## Table of volume per atom and band gap for crystals of space group P-4m2 that contain oxygen

Here are 11 crystals of space group P-4m2 that contain oxygen. For each one we give the volume per atom and band gap, calculated with PBEsol in Quantum ESPRESSO 7.5.

```
crystal        volume per atom (Å³)  band gap (eV)
Y2TaNbO8                      14.55          1.929
BaLiCuO2                      15.89          1.946
Li4Zr2SiGeO10                 11.16          4.593
ZrNbO4                        10.68          0.000
NbGaO4                        10.13          2.368
Li4Ti2SiGeO10                 10.35          3.503
Ti3GeO8                       11.21          2.043
NbVO4                          9.81          0.000
Li4Hf2SiGeO10                 10.96          4.751
ZrHfSn2O8                     13.99          3.192
TiGeO4                         9.67          2.038
```

The largest volume per atom belongs to BaLiCuO2 (15.89 Å³). The smallest volume per atom belongs to TiGeO4 (9.67 Å³). Knowing the volume per atom of a crystal in this table does not tell you much about its band gap.

The mean volume per atom is 10.67 Å³ for the 5 crystals that contain germanium. It is 12.51 Å³ for all the others. Here is a group series: Li4Ti2SiGeO10 10.35 Å³, Li4Zr2SiGeO10 11.16 Å³, Li4Hf2SiGeO10 10.96 Å³. Only one element is swapped, each time for the next one down. The volume per atom shows no steady trend. Band gaps from PBEsol are usually smaller than measured ones.